# Minimum optical phonon frequency and effective hole mass of crystals of two elements

Below are minimum optical phonon frequency and effective hole mass for 7 crystals of two elements. The values were computed with PBEsol, using GPAW 26.7.0.

| crystal | min. optical phonon at Γ (cm⁻¹) | hole mass (mₑ) |
|---|---|---|
| CdTe (P6_3mc) | 23.66 | 0.143 |
| Si3Ge7 (R3m) | 46.97 | 0.070 |
| SnS2 (I-42d) | 63.43 | 0.545 |
| AlAs (wurtzite) | 66.81 | 0.282 |
| SiGe2 (I-4m2) | 78.13 | 0.108 |
| RuSe2 (Pnnm) | 126.24 | 0.651 |
| MgO (wurtzite) | 190.99 | 0.974 |

Of the crystals listed, MgO has the largest effective hole mass and Si3Ge7 the smallest. Effective hole mass and minimum optical phonon frequency tend to rise together: where effective hole mass is larger, minimum optical phonon frequency is mostly higher. Compare SnS2 and SiGe2: effective hole mass 0.545 mₑ against 0.108 mₑ, minimum optical phonon frequency 63.43 cm⁻¹ against 78.13 cm⁻¹. Here the larger effective hole mass comes with a minimum optical phonon frequency that is lower.